Defect formation energy and density of states near the Fermi level of point defects in crystals that contain silicon

Below are calculated defect formation energy and density of states near the Fermi level for 10 point defects in crystals that contain silicon. Method: PBEsol, program: SIESTA 5.4.2.

```json
[
  {"crystal": "BaSi", "crystal structure": "Cmcm", "defect": "N interstitial, cell of 29 atoms", "defect formation energy (eV)": -1.38, "DOS within 0.4 eV of the Fermi level (states/eV per atom)": 0.41},
  {"crystal": "Si4GeSn5", "crystal structure": "R3m", "defect": "Si vacancy (next to 3 Ge and 1 Sn), cell of 29 atoms", "defect formation energy (eV)": -0.73, "DOS within 0.4 eV of the Fermi level (states/eV per atom)": 0.24},
  {"crystal": "CoNi2Si6", "crystal structure": "Immm", "defect": "Co-on-Ni antisite, cell of 36 atoms", "defect formation energy (eV)": -0.50, "DOS within 0.4 eV of the Fermi level (states/eV per atom)": 0.17},
  {"crystal": "WSiC2", "crystal structure": "P3m1", "defect": "Si-on-W antisite (site 2 of 2), −0.5% biaxial strain in the (0001) plane, cell of 32 atoms", "defect formation energy (eV)": -0.45, "DOS within 0.4 eV of the Fermi level (states/eV per atom)": 0.28},
  {"crystal": "Co3NiSi8", "crystal structure": "Cmmm", "defect": "Co interstitial, cell of 25 atoms", "defect formation energy (eV)": -0.24, "DOS within 0.4 eV of the Fermi level (states/eV per atom)": 0.28},
  {"crystal": "SrAl2Si2", "crystal structure": "P-3m1", "defect": "Al-on-Si antisite, cell of 30 atoms", "defect formation energy (eV)": 1.29, "DOS within 0.4 eV of the Fermi level (states/eV per atom)": 0.22},
  {"crystal": "HfSi", "crystal structure": "Pnma", "defect": "Si-on-Hf antisite, cell of 32 atoms", "defect formation energy (eV)": 2.15, "DOS within 0.4 eV of the Fermi level (states/eV per atom)": 0.35},
  {"crystal": "Pt10Si2SnPb", "crystal structure": "Pmmm", "defect": "Sn-on-Si antisite, cell of 28 atoms", "defect formation energy (eV)": 2.57, "DOS within 0.4 eV of the Fermi level (states/eV per atom)": 0.21},
  {"crystal": "Pt2SiGe", "crystal structure": "P4mm", "defect": "Ge-on-Pt antisite (next to 4 Ge and 2 Si), cell of 32 atoms", "defect formation energy (eV)": 3.57, "DOS within 0.4 eV of the Fermi level (states/eV per atom)": 0.31},
  {"crystal": "TaWSi4", "crystal structure": "Cmmm", "defect": "W vacancy, cell of 35 atoms", "defect formation energy (eV)": 4.59, "DOS within 0.4 eV of the Fermi level (states/eV per atom)": 0.33}
]
```

Sorting by defect formation energy tells little about density of states near the Fermi level. The two look unrelated in this set. The density of states near the Fermi level runs from 0.17 states/eV per atom for the Co-on-Ni antisite in CoNi2Si6 up to 0.41 states/eV per atom for the N interstitial in BaSi. Defect energies are given for neutral defects, with atoms exchanged with the pure elements.